### Calculated surface energy and density of states near the Fermi level of films with (110) faces

Using the unnamed code with r2SCAN, I obtained the surface energy and density of states near the Fermi level of 10 films with (110) faces, listed in the table below.

```
crystal         crystal structure    film  surface energy (J/m²)  DOS within 0.2 eV of the Fermi level (states/eV per atom)
PaSO(110)            half-Heusler  10.5 Å                  -0.76                                                       1.69
MgHgS2(110)                P4/mmm  13.6 Å                   0.33                                                       0.16
TiVC2(110)                 P4/mmm  12.6 Å                   1.42                                                       0.36
TiTaNb2C4(110)               P4mm   6.6 Å                   1.57                                                       0.28
TiH2(110)                fluorite   7.8 Å                   1.70                                                       0.45
InN(110)                rock salt  21.4 Å                   1.82                                                       0.07
AlCo(110)               CsCl type   6.0 Å                   2.49                                                       0.73
FeNi(110)                  P4/mmm   3.5 Å                   2.52                                                       1.03
Nb4WMo5(110)               P4/mmm   6.8 Å                   2.96                                                       1.11
TiN(110)                rock salt   4.5 Å                   3.13                                                       0.49
```

For these crystals, knowing the surface energy says little about the density of states near the Fermi level. The density of states near the Fermi level ranges from 0.07 states/eV per atom for InN(110) to 1.69 states/eV per atom for PaSO(110).